Results for crystals that contain oxygen: reflectance at 589 nm and median optical transition energy

For 7 crystals that contain oxygen, I calculated the reflectance at 589 nm and median optical transition energy with HSE06+BSE in VASP, and the results are in the table below. Relaxation of the structures was done earlier, with r2SCAN. As for the mean atomic mass, that is taken from the formula rather than calculated.

```
crystal     structure  reflectance at 589 nm (%)  median optical transition energy (eV)  mean atomic mass (u)
Ba2TaBiO6         R-3                       17.7                                   6.09                 76.06
Ba2TaAsO6       Fm-3m                       19.8                                   5.72                 62.65
TaNbIn2O8          P2                       15.4                                   7.78                 52.62
Li2TaBiO6          R3                       19.0                                   6.10                 49.98
Sc2AlAg3O6       C2/m                       18.3                                   5.45                 44.71
ScAl2Ag3O6       C2/m                       18.6                                   5.28                 43.21
AlAgO2           R-3m                       18.2                                   5.16                 41.71
```

I can't see any clear relation between the median optical transition energy and the reflectance at 589 nm in this table. Looking at reflectance at 589 nm, Ba2TaAsO6 comes out highest at 19.8 % and TaNbIn2O8 lowest at 15.4 %.